Here you will find 7 point defects in crystals that contain sulfur with their maximum shift of a host atom and gap between filled and empty levels, each value calculated using PBE as implemented in VASP 6.6.1.

```
crystal     crystal structure                                             defect  max. shift of a host atom (Å)  gap between filled and empty levels (eV)
SnSeS                    Imma                       Se vacancy, cell of 23 atoms                           0.45                                      0.25
Cu2ZnSnS4                 I-4                  Sn interstitial, cell of 33 atoms                           1.88                                      0.41
GeSn2Te2S                P3m1         Sn vacancy (3-fold site), cell of 23 atoms                           0.36                                      0.00
HfSn3S8                  R-3m         S vacancy (next to 3 Sn), cell of 23 atoms                           0.54                                      0.42
MgCd5Se3S3               P3m1  Se-on-Cd antisite (site 4 of 5), cell of 36 atoms                           0.23                                      0.44
CdS               zinc blende                        S vacancy, cell of 31 atoms                           0.53                                      1.59
MnS                     I-4m2                   S interstitial, cell of 33 atoms                           0.46                                      0.00
```

At 1.88 Å, the Sn interstitial in Cu2ZnSnS4 tops the table in maximum shift of a host atom, while the Se-on-Cd antisite in MgCd5Se3S3 sits at the bottom with 0.23 Å. In this table the maximum shift of a host atom and the gap between filled and empty levels show no clear relation to each other. The S vacancy in HfSn3S8 and the S vacancy in CdS are almost equal in maximum shift of a host atom, at 0.54 Å and 0.53 Å. In gap between filled and empty levels they are clearly apart, at 0.42 eV and 1.59 eV.